Calculations with LDA in SIESTA 5.4.2 give the electron affinity, band gap and ionisation energy of the 12 films that contain nitrogen shown in the table. Structural relaxation preceded the calculations and was done with PBEsol.

```
crystal           crystal structure                     film  electron affinity (eV)  band gap (eV)  ionisation energy (eV)
Ge2N2O(010)                  Cmc2_1                   11.6 Å                     5.0           1.75                    6.79
Mg2BeSi3N6(110)                   –  10 Å, Be at the surface                     3.9           2.65                    6.54
Ga3AsN2(100)                   Imm2                    3.4 Å                     3.3           2.45                    5.75
AlB3N4(11-20)                  P3m1                    6.7 Å                     3.4           2.26                    5.67
InN(11-20)                 wurtzite                    7.1 Å                     5.0           0.63                    5.63
ScGa2InN4(11-20)               P3m1                    8.4 Å                     3.7           1.37                    5.07
Ta3N5(001)                     Cmcm                   15.4 Å                     3.8           1.06                    4.82
AlN(110)                  rock salt                   22.9 Å                     3.6           1.21                    4.77
AlGaAsN(11-20)                 P3m1                    8.8 Å                     4.2           0.49                    4.71
ScGaN2(11-20)                   R3m                    8.3 Å                     2.7           1.59                    4.33
ScInN2(110)                  P4/mmm                    9.1 Å                     3.9           0.15                    4.07
Sc3In2N5(100)                  C2/m                    9.3 Å                     3.5           0.26                    3.78
```

ScInN2(110) has the smallest band gap (0.15 eV), and Mg2BeSi3N6(110) the largest (2.65 eV). The band gap broadly follows the ionisation energy: crystals whose ionisation energy is higher mostly have a larger band gap. InN(11-20) departs from this: its ionisation energy is higher than that of ScGaN2(11-20) (5.63 eV against 4.33 eV), yet its band gap is smaller (0.63 eV against 1.59 eV). Ge2N2O(010) and Ga3AsN2(100) also depart from the tendency: Ge2N2O(010) has the higher ionisation energy (6.79 eV against 5.75 eV), yet its band gap is smaller (1.75 eV against 2.45 eV). The 4 crystals that contain indium have a mean band gap of 0.60 eV, the others one of 1.68 eV.